Table of density, effective hole mass, formation energy and volume per atom, crystals that contain selenium

6 crystals that contain selenium are listed below with their density, effective hole mass, formation energy and volume per atom. All values were calculated with PBE in ABINIT.

```
crystal	structure	density (g/cm³)	hole mass (mₑ)	formation energy (eV/atom)	volume per atom (Å³)
MgZnSe2	P3m1	4.069	0.4	-0.973	25.261
Sc3CuTeSeS3	P-6	2.951	0.8	-1.127	31.338
LiPSe2	Cc	3.698	0.6	-0.525	21.986
ScSnSe2I	I-4m2	4.359	0.3	-0.912	34.172
ZnBeSe2	I-42d	4.772	0.3	-0.748	20.210
Sc3CuSe2S3	P-62m	2.813	1.4	-1.209	29.678
```

For LiPSe2 the formation energy is -0.525 eV/atom, the highest formation energy listed. For Sc3CuSe2S3 it is -1.209 eV/atom, the lowest formation energy listed. Where the density is higher, the formation energy is usually higher too. Compare ScSnSe2I and LiPSe2: density 4.359 g/cm³ against 3.698 g/cm³, formation energy -0.912 eV/atom against -0.525 eV/atom. Despite the higher density, ScSnSe2I has the lower formation energy. Mean formation energy: -1.083 eV/atom for the 3 crystals that contain scandium, -0.749 eV/atom for the rest.